Below are the formation energy, volume per atom, band gap and density of 12 crystals that contain oxygen, all calculated in the unnamed code at the r2SCAN+D3(BJ)-ATM level.

\begin{tabular}{lrrrrr}
\hline
crystal & structure & formation energy (eV/atom) & volume per atom (Å³) & band gap (eV) & density (g/cm³) \\
\hline
Hf4C3O & R-3m & -1.56 & 12.32 & 0.00 & 12.9 \\
Ba2TaBiO6 & C2/m & -2.81 & 15.66 & 2.82 & 8.1 \\
LaBiO4 & C2/c & -2.19 & 14.75 & 1.47 & 7.7 \\
HfSi2GeO8 & Pm & -2.74 & 9.26 & 2.54 & 6.5 \\
K3Ta2NbO9 & P4/mmm & -2.91 & 12.66 & 2.02 & 6.3 \\
TeSeO6 & R-3 & -0.60 & 10.35 & 1.60 & 6.1 \\
Zr4TiO10 & Immm & -3.58 & 10.58 & 2.26 & 6.0 \\
MgZnSnO4 & Imma & -2.08 & 11.31 & 1.60 & 5.7 \\
LiAgO & I4/mmm & -1.14 & 12.99 & 1.52 & 5.6 \\
NbAsO4 & P-1 & -2.20 & 13.54 & 2.61 & 4.7 \\
MgSnO2 & P4\_2mc & -1.91 & 16.98 & 1.27 & 4.3 \\
TiSiO4 & I-4m2 & -3.05 & 9.96 & 2.45 & 3.9 \\
\hline
\end{tabular}

Broadly, band gap and formation energy run opposite, so a larger band gap usually means a lower formation energy. The trend fails for Ba2TaBiO6 against Zr4TiO10. With the larger band gap (2.82 eV against 2.26 eV), Ba2TaBiO6 has the higher formation energy (−2.81 eV/atom against −3.58 eV/atom). The same holds for TeSeO6 relative to MgSnO2: with 1.60 eV against 1.27 eV, TeSeO6 has the larger band gap, and its formation energy is nevertheless higher, at −0.60 eV/atom against −1.91 eV/atom. At the extremes of band gap stand Ba2TaBiO6 with 2.82 eV and Hf4C3O with 0.00 eV.

Whether every crystal here can be made is not shown by such calculations, and some exist only on paper.